### Band gaps of crystals of space group Pnma that contain sulfur

We calculated the band gaps of 11 crystals of space group Pnma that contain sulfur with LDA, using GPAW 26.7.0. The results are shown in the table below. The atomic positions and cell shapes come from an earlier relaxation with PBE+D3(BJ). The column with the mean atomic mass is different from the others, because it depends only on the formula and not on any calculation.

```
crystal	mean atomic mass (u)	band gap (eV)
SbSI	93.57	1.4
AsSI	77.96	1.2
Bi2S3	102.83	1.1
CuPS2	39.66	0.2
BiSBr	106.98	1.7
YCuS2	54.14	1.0
BiSCl	92.16	1.6
BiSI	122.65	1.6
CuBiS2	84.16	0.4
SbSBr	77.91	1.5
CuSbS2	62.36	0.6
```

The crystal with the largest band gap is BiSBr (1.7 eV), and the one with the smallest band gap is CuPS2 (0.2 eV). There is a tendency in the table: where the mean atomic mass is higher, the band gap is usually larger as well. It is a tendency, not a strict law, so some crystals may not follow it. One exception is given by Bi2S3 and SbSBr, with values of mean atomic mass of 102.83 u and 77.91 u and values of band gap of 1.1 eV and 1.5 eV. Here the crystal with the higher mean atomic mass, Bi2S3, has the smaller band gap. Taking the mean band gap over the 4 crystals that contain copper gives 0.6 eV. For the remaining crystals, the mean is 1.4 eV.